The table gives calculated values of the layer spacing and ionisation energy for 8 sheets that contain boron. The calculations were done in VASP with rev-vdW-DF2.

```
crystal                          form  layer spacing (Å)  ionisation energy (eV)
B2SeC                        3 layers              5.933                   4.076
B3P2N                        2 layers              3.454                   4.659
BAs                          3 layers              3.689                   5.071
BP                           3 layers              3.577                   5.332
B2AsN                        2 layers              4.476                   5.443
InB2N3                       2 layers              3.162                   5.664
BN       turned 180°, N over a hollow              3.320                   6.024
B2O3                         4 layers              3.038                   7.332
```

When the crystals are compared, those with a larger layer spacing usually show a lower ionisation energy, though there may be exceptions. B2AsN and B3P2N go against this tendency. B2AsN has the larger layer spacing of the two (4.476 Å against 3.454 Å), but its ionisation energy (5.443 eV) is higher than that of B3P2N (4.659 eV).